Density, minimum direct gap and mean nearest-neighbour distance for a set of crystals that contain tellurium

The table below gives the calculated density, minimum direct gap and mean nearest-neighbour distance of 17 crystals that contain tellurium, obtained with r2SCAN+SOC in the unnamed plane-wave code. The mean atomic mass column is derived from the formula and is not a result of the runs.

| crystal | density (g/cm³) | minimum direct gap (eV) | mean atomic mass (u) | mean nearest-neighbour distance (Å) |
|---|---|---|---|---|
| ZnHg2Te3 (C2) | 7.638 | 1.2 | 141.56 | 2.680 |
| RbBiTe2 (P6_3/mmc) | 5.787 | 0.8 | 137.41 | 3.309 |
| HgZnTe2 (P6_3mc) | 6.816 | 0.2 | 130.29 | 2.696 |
| MgHgTe2 (I-42d) | 5.789 | 1.0 | 120.02 | 2.807 |
| CdTe (zinc blende) | 5.653 | 0.9 | 120.00 | 2.840 |
| AgInTe2 (I-42d) | 5.815 | 0.4 | 119.47 | 2.803 |
| ZnCd2Te3 (P3m1) | 5.647 | 0.9 | 112.17 | 2.743 |
| CdAg2SiTe4 (I-42m) | 5.694 | 0.4 | 108.33 | 2.644 |
| FeTe2 (Pnnm) | 8.113 | 0.9 | 103.68 | 2.555 |
| ScCuTe2 (I-42d) | 4.969 | 1.3 | 90.93 | 2.658 |
| Zn2TeSe (R3m) | 5.463 | 0.8 | 84.33 | 2.504 |
| ZnBeTe2 (I-42d) | 5.380 | 2.2 | 82.40 | 2.505 |
| Na3VTe4 (P-43m) | 2.445 | 1.3 | 78.79 | 2.737 |
| SrCuTeF (P4/nmm) | 5.976 | 1.7 | 74.44 | 2.583 |
| Li3VTe4 (P-43m) | 3.394 | 1.3 | 72.77 | 2.606 |
| Mg2TeSe (R3m) | 3.545 | 2.1 | 63.80 | 2.634 |
| Ba2CaTeO6 (Fm-3m) | 6.012 | 4.2 | 53.83 | 2.174 |

Of these crystals, RbBiTe2 has the largest mean nearest-neighbour distance, at 3.309 Å, whilst Ba2CaTeO6 has the smallest mean nearest-neighbour distance, at 2.174 Å. Crystals with a higher mean atomic mass tend to have a larger mean nearest-neighbour distance as well.

Compare Zn2TeSe and Mg2TeSe: 84.33 u against 63.80 u for the mean atomic mass, but 2.504 Å against 2.634 Å for the mean nearest-neighbour distance, so the mean nearest-neighbour distance of Zn2TeSe is smaller despite its higher mean atomic mass. ZnHg2Te3 and CdTe go against the tendency too. Although the mean atomic mass of ZnHg2Te3 (141.56 u) is higher than that of CdTe (120.00 u), the mean nearest-neighbour distance of ZnHg2Te3 (2.680 Å) is smaller than that of CdTe (2.840 Å).